For 9 crystals of three elements we compute the maximum atomic spin moments with PBE in FLEUR. The table gives the values. We first relax all structures with PBEsol and then run the calculations on them. The mean atomic mass does not come from the calculations. It follows from the formula.

| crystal | structure | mean atomic mass (u) | max. spin moment of an atom (μB) |
|---|---|---|---|
| ErAg4Re | F-43m | 131 | 2.49 |
| CoNiPt2 | P2/m | 127 | 1.93 |
| GaCoRe2 | Heusler | 125 | 0.93 |
| Fe3Pd2Re3 | Amm2 | 117 | 1.93 |
| YHfFe4 | F-43m | 82 | 1.84 |
| Co2CuAg | P-6m2 | 72 | 1.71 |
| Fe2Ni9Pt | P4/mmm | 70 | 2.83 |
| HfCr2N3 | I4/mmm | 54 | 2.40 |
| La2CeH9 | P-3m1 | 36 | 0.93 |

Close values of the mean atomic mass (127 u for CoNiPt2, 125 u for GaCoRe2) do not bring close values of the maximum atomic spin moment, which are 1.93 μB and 0.93 μB. In this table the mean atomic mass and the maximum atomic spin moment show no clear relation.